### Table of volume per atom and extinction coefficient at 193 nm for crystals of two elements

For each of 13 crystals of two elements, the table gives the volume per atom and extinction coefficient at 193 nm as calculated with r2SCAN+rVV10 in VASP.

| crystal | structure | volume per atom (Å³) | extinction coefficient at 193 nm |
|---|---|---|---|
| V2O3 | R-3c | 9.98 | 1.04 |
| Mg2C3 | Pnnm | 12.39 | 0.88 |
| CO2 | Cmce | 13.08 | 0.00 |
| TiIr | CsCl type | 14.89 | 2.55 |
| VPt | CsCl type | 15.00 | 2.29 |
| TiPt | CsCl type | 15.72 | 1.90 |
| Se2C | P6_3/mmc | 16.53 | 2.50 |
| NbPt | CsCl type | 16.79 | 2.56 |
| ZrS2 | CdI2 type | 22.82 | 2.09 |
| SnS2 | P6_3mc | 22.98 | 2.35 |
| AuCl3 | P2_1/c | 25.50 | 0.51 |
| PbS | Cmcm | 25.88 | 1.98 |
| Te2C | Cmce | 33.65 | 0.81 |

Within this set of crystals, the extinction coefficient at 193 nm cannot be read off from the volume per atom. Averaged over the 4 crystals that contain carbon, the extinction coefficient at 193 nm is 1.05. For the others the mean is 1.92. AuCl3 and PbS have nearly the same volume per atom (25.50 Å³ and 25.88 Å³) but clearly different extinction coefficients at 193 nm (0.51 and 1.98).